## Calculated maximum zone-centre phonon frequency without LO shift and density of crystals that contain nitrogen

Using UPET at the PET-OMAD-S+D3(BJ) level, we have calculated the maximum zone-centre phonon frequency without LO shift and density of 11 crystals that contain nitrogen. The results are collected in the table below. Unlike the other columns, the mean atomic mass is determined by the formula and not by calculation.

| crystal | structure | max. phonon at Γ, no LO shift (cm⁻¹) | density (g/cm³) | mean atomic mass (u) |
|---|---|---|---|---|
| AlIn2B3N6 | P-6 | 1360.92 | 4.20 | 31.09 |
| InB4As2N3 | Cm | 1322.77 | 4.40 | 34.99 |
| HfSi5N8 | Pm | 1104.17 | 4.54 | 30.78 |
| Si3N4 | P6_3/m | 1042.94 | 3.21 | 20.04 |
| AlBAsN | R3m | 869.81 | 4.35 | 31.68 |
| YSc2Al3N6 | Amm2 | 726.41 | 4.64 | 28.65 |
| GaInN2 | P3m1 | 658.19 | 6.69 | 53.14 |
| YScAlN3 | Imm2 | 617.39 | 5.04 | 33.81 |
| NbN | I4_1md | 547.65 | 8.52 | 53.46 |
| GaN | zinc blende | 544.74 | 6.21 | 41.87 |
| Y2ScInN4 | I4/mmm | 543.13 | 6.35 | 49.20 |

A higher maximum zone-centre phonon frequency without LO shift is, for the most part, accompanied by a lower density. Comparing InB4As2N3 with Si3N4 illustrates a departure from the trend. With a maximum zone-centre phonon frequency without LO shift of 1322.77 cm⁻¹ against 1042.94 cm⁻¹, InB4As2N3 might be expected to follow the pattern, yet its density of 4.40 g/cm³ is higher than the 3.21 g/cm³ found for Si3N4.

The tendency is broken too by HfSi5N8 relative to AlBAsN: despite the higher maximum zone-centre phonon frequency without LO shift of HfSi5N8 (1104.17 cm⁻¹, against 869.81 cm⁻¹ for AlBAsN), the density of HfSi5N8 (4.54 g/cm³) is higher than that of AlBAsN (4.35 g/cm³). AlIn2B3N6 shows the highest maximum zone-centre phonon frequency without LO shift of the set (1360.92 cm⁻¹). At the other end lies Y2ScInN4, with 543.13 cm⁻¹. For NbN and GaN, the maximum zone-centre phonon frequency without LO shift differs only slightly (547.65 cm⁻¹ versus 544.74 cm⁻¹), while the density differs clearly (8.52 g/cm³ versus 6.21 g/cm³). The mean maximum zone-centre phonon frequency without LO shift is 1184.50 cm⁻¹ for the 3 crystals that contain boron and 723.08 cm⁻¹ for all others.